## Fermi velocity, mean nearest-neighbour distance and density of states near the Fermi level of crystals of three elements

We begin with a table of 8 crystals of three elements and their Fermi velocity, mean nearest-neighbour distance and density of states near the Fermi level. The values come from calculations with PBEsol, carried out in GPAW. We should keep in mind that the mean atomic mass is taken from the formula. It is not a calculated result.

```
crystal  structure  mean Fermi velocity (×10⁵ m/s)  mean nearest-neighbour distance (Å)  DOS within 0.2 eV of the Fermi level (states/eV per atom)  mean atomic mass (u)
MnWB2         Amm2                             4.1                               2.0304                                                        0.4                    65
TiNi2Cu    Heusler                             3.3                               2.4830                                                        0.9                    57
TaMoN2        Imm2                             5.1                               2.1711                                                        0.3                    76
Cd2AgSn      F-43m                            10.4                               3.0257                                                        0.5                   113
ZnCoTe2       R-3m                             4.3                               2.6423                                                        0.6                    95
MnMoH         P3m1                             2.9                               1.9081                                                        0.7                    51
AlNi2Ag      F-43m                             5.7                               2.5457                                                        0.6                    63
MgMnO2      P4/mmm                             3.4                               2.0018                                                        0.3                    28
```

Among the crystals in the table, Cd2AgSn has the largest mean nearest-neighbour distance (3.0257 Å), and MnMoH has the smallest mean nearest-neighbour distance (1.9081 Å). Crystals with a larger mean nearest-neighbour distance tend to have a higher mean atomic mass as well.

An exception is TiNi2Cu. Its mean nearest-neighbour distance (2.4830 Å) is larger than that of MnWB2 (2.0304 Å), while its mean atomic mass (57 u) is lower than that of MnWB2 (65 u). Likewise, AlNi2Ag has a larger mean nearest-neighbour distance than TaMoN2 (2.5457 Å and 2.1711 Å), and still its mean atomic mass is lower, at 63 u for AlNi2Ag and 76 u for TaMoN2.